# Computed values of density, Poisson's ratio and maximum zone-centre phonon frequency without LO shift across crystals of space group Cc

This section reports calculated density, Poisson's ratio and maximum zone-centre phonon frequency without LO shift for 10 crystals of space group Cc. All values were obtained with PET-OMAD-S as implemented in UPET.

```
crystal      density (g/cm³)  Poisson's ratio  max. phonon at Γ, no LO shift (cm⁻¹)
GaCuTeSe                 5.9             0.32                                   228
CuGe2As3                 5.5             0.30                                   271
Ag2HgSnTe3S              6.5             0.37                                   288
ZnSnAsP                  5.1             0.28                                   329
GaCuSeS                  5.1             0.32                                   331
In2S3                    4.2             0.26                                   334
Ga2S3                    3.7             0.19                                   393
Al2S3                    2.4             0.19                                   496
SiS2                     2.2             0.22                                   560
Mg2VInO6                 4.3             0.35                                   821
```

At the two ends of the range in density are SiS2, with 2.2 g/cm³, and Ag2HgSnTe3S, with 6.5 g/cm³. In general, the density is lower where the maximum zone-centre phonon frequency without LO shift is higher, with some exceptions.

The tendency does not hold for Mg2VInO6 and Ga2S3: with 821 cm⁻¹ the maximum zone-centre phonon frequency without LO shift of Mg2VInO6 is higher than the 393 cm⁻¹ of Ga2S3, while the density of Mg2VInO6, 4.3 g/cm³, is higher than that of Ga2S3, 3.7 g/cm³. The sequence Al2S3 2.4 g/cm³, Ga2S3 3.7 g/cm³, In2S3 4.2 g/cm³ replaces one element by the next heavier member of its group, and the density increases at every step. Whether all of these crystals can actually be prepared is not determined by the calculations, and several of them exist only on paper.